Films with (100) faces: surface energy, ionisation energy and minimum direct gap

For 9 films with (100) faces I computed the surface energy, ionisation energy and minimum direct gap with PBE in GPAW 26.7.0, and the results are collected in the table below.

```
crystal          crystal structure    film  surface energy (J/m²)  ionisation energy (eV)  minimum direct gap (eV)
SrSnN2(100)                 P4/nmm   4.0 Å                    0.7                   3.484                    0.626
Cd3Se2S(100)                  Imm2   6.5 Å                    0.4                   5.744                    1.596
Mg2Zn3O5(100)                 C2/m   6.8 Å                    0.8                   5.203                    1.946
ZrO2(100)                 P4_2/nmc   9.0 Å                    1.3                   5.073                    3.042
Li3AgBrCl3(100)               I4mm  10.3 Å                    0.1                   5.875                    3.323
Cs2CdCl4(100)               I4/mmm  10.8 Å                    0.1                   5.971                    3.505
AlPO4(100)                     I-4  10.2 Å                    1.0                   8.372                    3.853
MgZnF4(100)                   Cmmm  10.1 Å                    0.5                   8.723                    4.309
SiO2(100)                   rutile  19.0 Å                    1.0                   8.335                    4.458
```

Of all the entries, SiO2(100) shows the largest minimum direct gap (4.458 eV) and SrSnN2(100) the smallest (0.626 eV). There is a general tendency for the ionisation energy to be higher where the minimum direct gap is larger, with some exceptions. The trend breaks for ZrO2(100) relative to Cd3Se2S(100), where a larger minimum direct gap (3.042 eV rather than 1.596 eV) comes with an ionisation energy that is lower, namely 5.073 eV rather than 5.744 eV.